# Table of distance to the site's neighbours and change in volume per atom for tin-doped crystals that contain oxygen

We ran PBEsol calculations in the unnamed plane-wave code for 10 tin-doped crystals that contain oxygen, and the table gives their distance to the site's neighbours and change in volume per atom.

```
crystal,crystal structure,defect,mean distance to neighbours (Å),change in volume (%)
AlAgO2,R-3m,"Sn-doped, cell of 28 atoms",2.0644,5.36
LaVO4,P2_1/c,"Sn-doped, cell of 24 atoms",1.9728,3.20
ZnO,zinc blende,"Sn-doped, cell of 32 atoms",2.1533,2.97
TiAl2O5,Cmcm,"Sn-doped, cell of 48 atoms",2.0421,2.51
V2O5,C2/c,"Sn-doped, cell of 42 atoms",2.0097,2.44
NbAlO4,Pbcn,"Sn-doped, cell of 48 atoms",2.0444,2.22
Mg2GeO4,spinel,"Sn-doped, cell of 56 atoms",1.9618,1.51
InCuO2,R-3m,"Sn-doped, cell of 28 atoms",2.1181,0.94
LaLuY2O6,P3m1,"Sn-doped, cell of 40 atoms",2.4116,0.61
LiTa2AgO6,R3,"Sn-doped, cell of 40 atoms",2.0602,0.18
```

The distances to the site's neighbours do not follow the changes in volume per atom in any recognisable pattern.